We calculated the elastic constant C33, elastic constant C11 and volume per atom of 14 crystals of space group P-3m1 with MACE-MPA-0 in MACE 0.3.16. The table collects the results.

| crystal | C33 (GPa) | C11 (GPa) | volume per atom (Å³) |
|---|---|---|---|
| TaMo3N4 | 815.25 | 658.75 | 10.20 |
| TaVC | 486.88 | 460.21 | 12.50 |
| AlGa2N3 | 485.07 | 432.04 | 9.27 |
| ScGa3Cu4O8 | 366.40 | 173.51 | 11.96 |
| Zr2NbO6 | 310.41 | 362.38 | 11.12 |
| Ti4In2CN | 282.20 | 259.99 | 14.92 |
| SrAl2SnO6 | 273.19 | 164.81 | 12.36 |
| HfCdCu2O4 | 270.74 | 178.70 | 14.20 |
| Ca2MgO3 | 244.52 | 209.74 | 12.57 |
| Rb4AuRhC4 | 234.55 | 39.29 | 26.67 |
| TiAg2HgO4 | 229.85 | 117.17 | 14.45 |
| AlAuS2 | 163.49 | 104.52 | 17.55 |
| NiAu2PdSn4 | 161.99 | 112.11 | 21.28 |
| In2Au2Sn | 48.55 | 60.35 | 24.66 |

Among these crystals, Rb4AuRhC4 has the largest volume per atom, at 26.67 Å³, and AlGa2N3 the smallest volume per atom, at 9.27 Å³. Where the elastic constant C33 is higher, the volume per atom is mostly smaller. Compared with Zr2NbO6, TaVC has the higher elastic constant C33 (486.88 GPa against 310.41 GPa), yet its volume per atom is larger, at 12.50 Å³ against 11.12 Å³. The mean volume per atom is 22.54 Å³ for the 4 crystals that contain gold and 12.36 Å³ for the others.